### Table of Young's modulus, elastic constant C11 and density of states near the Fermi level: crystals that contain sulfur

We ran PBE+D3(BJ) calculations in the unnamed plane-wave code for 9 crystals that contain sulfur, and the table shows the resulting Young's modulus, elastic constant C11 and density of states near the Fermi level.

```
crystal  structure  Young's modulus (GPa)  C11 (GPa)  DOS within 0.2 eV of the Fermi level (states/eV per atom)
WMoS2O2      P-6m2                    119     342.09                                                        0.1
ReWTeS3       P3m1                    102     209.63                                                        0.3
TiNbS4       P-6m2                     56     171.47                                                        0.5
TiPtS4       P-3m1                     87     164.08                                                        0.2
LiTi3S6      P-3m1                     96     156.48                                                        0.4
NbSnS4       P-3m1                     72     146.59                                                        0.4
ReTeS       P6_3mc                     85     144.14                                                        0.8
GeSeS        P-3m1                     53     122.32                                                        0.2
ReTeS        P-6m2                     57      96.23                                                        0.9
```

There is a general trend in the table for the elastic constant C11 to be higher where the Young's modulus is higher. An example that goes the other way: the Young's modulus of ReTeS (P6_3mc) (85 GPa) is higher than that of TiNbS4 (56 GPa), and still ReTeS (P6_3mc) has a lower elastic constant C11, 144.14 GPa compared with 171.47 GPa. Among the crystals in the table, WMoS2O2 has the highest Young's modulus at 119 GPa, and GeSeS has the lowest at 53 GPa.